Below are 16 point defects in crystals that contain titanium. For each one, the table gives distance to the site's neighbours and density of states near the Fermi level. The values come from PBEsol calculations in VASP.

| crystal | crystal structure | defect | mean distance to neighbours (Å) | DOS within 0.4 eV of the Fermi level (states/eV per atom) |
|---|---|---|---|---|
| Ti2TaAlC2 | P6_3/mmc | 25% Mg | 2.205 | 0.43 |
| Zr2Ti3N5 | R-3m | 20% O | 2.211 | 0.44 |
| Ti2CN | R-3m | 14.3% P | 2.300 | 0.32 |
| TiTa2Co9 | P4/mmm | 5.56% Ni | 2.504 | 1.13 |
| TiBeNi2 | P4/mmm | 12.5% W | 2.600 | 0.63 |
| HfTiSi2 | P2_1/m | 25% W | 2.625 | 0.43 |
| TiSi | Pnma | 6.25% Hf | 2.661 | 0.40 |
| Ti5NbRu6 | I4/mmm | 20% Hf | 2.718 | 0.53 |
| TiSi2 | Fddd | 25% Sb, +2.4% biaxial strain in the (001) plane | 2.755 | 0.37 |
| TiCo2 | cubic Laves | 12.5% Sc | 2.790 | 1.36 |
| Ti3TaSi4 | Pmmm | 16.7% Hf | 2.835 | 0.57 |
| Ti | hcp | Mo-doped, +1.6% biaxial strain in the (0001) plane, cell of 36 atoms | 2.870 | 1.27 |
| TiAl | Pmmm | Cd-doped, cell of 24 atoms | 2.902 | 0.97 |
| Ti3GeC2 | P6_3/mmc | 16.7% Sn | 2.946 | 0.31 |
| Ti2InN | P6_3/mmc | 12.5% Zn | 2.977 | 0.49 |
| TiMoTe4 | – | 25% Bi, sheet | 3.096 | 0.62 |

Sorting by distance to the site's neighbours gives no clear order in density of states near the Fermi level. The two look unrelated in this set. For the 3 crystals that contain carbon, the mean density of states near the Fermi level comes to 0.35 states/eV per atom. For all other crystals, it comes to 0.71 states/eV per atom. TiCo2 with 12.5% Sc has the highest density of states near the Fermi level, at 1.36 states/eV per atom. Ti3GeC2 with 16.7% Sn has the lowest, at 0.31 states/eV per atom. Compare TiSi2 with 25% Sb and TiCo2 with 12.5% Sc. The distance to the site's neighbours is almost equal (2.755 Å, 2.790 Å). The density of states near the Fermi level is not (0.37 states/eV per atom, 1.36 states/eV per atom).